The table below lists the surface energy and ionisation energy of 9 films that contain zinc, calculated with HSE06 in the unnamed code.

| crystal | crystal structure | film | surface energy (J/m²) | ionisation energy (eV) |
|---|---|---|---|---|
| ZnInAsSe(11-20) | R3m | 12.5 Å | 0.4 | 5.7 |
| Zn2GeSnAs4(100) | I-4 | 11.5 Å | 0.9 | 5.4 |
| ZnCd2Hg2S5(010) | Cm | 8.1 Å | 0.3 | 6.4 |
| Zn4BeTe2Se3(100) | Imm2 | 8.1 Å | 0.3 | 5.8 |
| ZnSiO3(11-20) | R-3 | 4.8 Å | 1.1 | 8.0 |
| HgZnTe2(110) | I-42d | 13.4 Å | 0.2 | 5.5 |
| ZnP2(100) | Pna2_1 | 18.4 Å | 0.5 | 5.4 |
| Ba3ZnN2O(110) | P4/mmm | 8.6 Å | 0.4 | 2.8 |
| MgZnTe2(110) | I-42d | 20.0 Å | 0.3 | 6.0 |

The highest surface energy belongs to ZnSiO3(11-20) (1.1 J/m²), the lowest to HgZnTe2(110) (0.2 J/m²). Within this set, the surface energy does not follow the ionisation energy in any recognizable way.

Averaged over the 3 crystals that contain tellurium, the surface energy is 0.3 J/m². The remaining crystals give a mean of 0.6 J/m². In terms of ionisation energy, Zn2GeSnAs4(100) (5.4 eV) and HgZnTe2(110) (5.5 eV) are almost indistinguishable. Their surface energy, however, is 0.9 J/m² and 0.2 J/m² respectively.